For 9 films with (001) faces I calculated the surface energy, work function and density of states near the Fermi level with PBEsol, using GPAW, and the following table sets out the results.

```
crystal	crystal structure	film	surface energy (J/m²)	work function (eV)	DOS within 0.2 eV of the Fermi level (states/eV per atom)
FeCo4(001)	C2/m	15.8 Å	2.956	4.7	1.0
WMoC(001)	P2_1/c	9.1 Å	3.486	4.4	0.6
ZrTi4N5(001)	Immm	7.6 Å	2.982	3.1	0.5
WO2(001)	rutile	4.0 Å	2.000	3.2	0.3
TiCr2S4(001)	C2/m	5.3 Å	0.403	4.9	0.8
Co2NiCu2(001)	Immm	18.6 Å	3.222	4.4	1.1
Pt(001)	fcc	3.9 Å	2.228	5.8	1.8
RuAs(001)	Pnma	12.7 Å	1.687	4.9	0.7
CoPt(001)	Pmma	18.2 Å	2.115	5.4	1.1
```

I find the largest work function for Pt(001), at 5.8 eV, and the smallest for ZrTi4N5(001), at 3.1 eV. Broadly, I see work function and density of states near the Fermi level rising and falling together here, in the sense that a larger work function tends to come with a higher density of states near the Fermi level. I would point to RuAs(001) and Co2NiCu2(001) as a case that goes against this. Although RuAs(001) has the larger work function (4.9 eV, compared with 4.4 eV), its density of states near the Fermi level (0.7 states/eV per atom) is lower than that of Co2NiCu2(001) (1.1 states/eV per atom).